Elastic constant C12, elastic constant C33, transverse speed of sound and elastic constant C13 computed for a set of crystals of space group P-6m2

The table lists elastic constant C12, elastic constant C33, transverse speed of sound and elastic constant C13 for 19 crystals of space group P-6m2, calculated with MACE-MPA-0 in MACE 0.3.16.

```
crystal       C12 (GPa)  C33 (GPa)  transverse speed of sound (km/s)  C13 (GPa)
NiPtIr6           251.6        440                              2.41      223.1
TaNb2CN2          251.2        560                              3.37      204.2
Nb4VC2N3          245.6        665                              4.32      232.8
TaVBe2C2          223.5        415                              4.91      153.0
NiAgIr6           220.0        432                              2.29      203.4
Co7Si4            205.5        310                              3.26      132.4
Sc2CdSnO6         186.8         92                              1.99       79.5
Co2NiPd           161.6        372                              3.13      116.7
HfTiCN            141.4        472                              3.81      118.9
Y2Fe2Ni6CuPt      109.0        288                              2.76      104.3
TaWSb2            103.4        215                              2.08      170.0
Ga2InCuO4          87.7        319                              2.95       53.9
AlGaAg2O4          86.3        439                              3.08       67.0
Cu3Pd3Sn2          86.1        192                              1.98       86.5
Zr3Mn3Sn2          72.4        104                              1.55       40.9
CdCu2Sn            68.5        111                              1.41       48.8
Mg2PCl             51.9        127                              2.72       31.6
Fe2SbSe            47.7        128                              2.22       59.9
Rb3K3Bi2           11.0         21                              1.03        4.4
```

Among these crystals, TaVBe2C2 has the highest transverse speed of sound, 4.91 km/s, and Rb3K3Bi2 has the lowest, 1.03 km/s. There is a general tendency for a higher transverse speed of sound to go with a higher elastic constant C33. The tendency does not hold for Co7Si4 and NiPtIr6. Although the transverse speed of sound of Co7Si4 is higher (3.26 km/s compared with 2.41 km/s), its elastic constant C33 of 310 GPa is lower than the 440 GPa of NiPtIr6. Of the crystals in the table, 4 contain carbon. Their mean transverse speed of sound is 4.10 km/s, against 2.32 km/s for the others.